Calculations with PBEsol in VASP 6.6.1 give the shear modulus and elastic constant C11 for the 15 crystals of the Cu3Au type in the table below.

```
crystal	shear modulus (GPa)	C11 (GPa)
La3Sn	27.2	73.73
Mg3Ni	31.5	78.50
Sc3Zn	37.7	104.43
MnAg3	30.9	130.61
MnAu3	26.3	177.92
ScPd3	71.2	228.76
Mn3Ge	68.2	245.39
Zn3W	87.5	251.18
Mn3Si	75.8	265.71
ThPt3	55.2	280.16
Mn3Sb	105.2	291.40
VPd3	97.7	300.14
TaPd3	58.8	317.98
AlPt3	108.1	363.24
PtMo3	132.9	393.23
```

The shear modulus is highest for PtMo3, at 132.9 GPa, and lowest for MnAu3, at 26.3 GPa. There is a tendency for the shear modulus and the elastic constant C11 to rise together: crystals with a higher shear modulus usually have a higher elastic constant C11. One exception: Zn3W has a higher shear modulus than TaPd3 (87.5 GPa against 58.8 GPa), while its elastic constant C11 is lower (251.18 GPa against 317.98 GPa). Likewise, Mg3Ni has a higher shear modulus than MnAu3 (31.5 GPa and 26.3 GPa), while its elastic constant C11 is lower: 78.50 GPa for Mg3Ni and 177.92 GPa for MnAu3.